**Results for tellurium vacancies in crystals that contain tellurium: maximum shift of a host atom, outward shift of the neighbours and gap between filled and empty levels**

Calculations with LDA in SIESTA 5.4.2 give the maximum shift of a host atom, outward shift of the neighbours and gap between filled and empty levels listed below for 11 tellurium vacancies in crystals that contain tellurium.

```
crystal      crystal structure                                                                 defect  max. shift of a host atom (Å)  mean outward shift of neighbours (Å)  gap between filled and empty levels (eV)
BiSbTe3                   R-3m                            Te vacancy (next to 6 Sb), cell of 29 atoms                           0.11                                  -0.1                                     0.041
MoTe2                 P6_3/mmc                                           Te vacancy, cell of 23 atoms                           0.12                                  -0.1                                     0.074
MoTeSe                   P-6m2                                           Te vacancy, cell of 23 atoms                           0.15                                  -0.1                                     0.137
SnBiSbTe4                  R3m                            Te vacancy (next to 3 Sb), cell of 27 atoms                           0.15                                  -0.1                                     0.131
Te                      P3_121                                           Te vacancy, cell of 26 atoms                           0.20                                  -0.2                                     0.000
AsPTe3                       –                      Te vacancy (next to 3 P), sheet, cell of 29 atoms                           0.25                                   0.0                                     0.157
MgTe                      Imm2  Te vacancy, +0.5% biaxial strain in the (110) plane, cell of 31 atoms                           0.47                                  -0.4                                     1.891
Zn5CdTe3S3                P3m1                            Te vacancy (next to 4 Zn), cell of 35 atoms                           0.72                                  -0.5                                     0.000
Mg3Cd3Te2S4                 Pm                             Te vacancy (site 1 of 2), cell of 47 atoms                           0.81                                  -0.4                                     1.278
GaTlGe2Te2                 R3m                            Te vacancy (next to 3 Tl), cell of 23 atoms                           0.99                                  -0.2                                     0.000
MgZnCdTe3                 P3m1                   Te vacancy (next to 1 Cd and 3 Zn), cell of 23 atoms                           1.14                                  -0.1                                     1.264
```

No clear connection between the maximum shift of a host atom and the gap between filled and empty levels can be seen among these crystals. For the 3 crystals that contain magnesium, the gap between filled and empty levels averages 1.478 eV. The other crystals average 0.068 eV.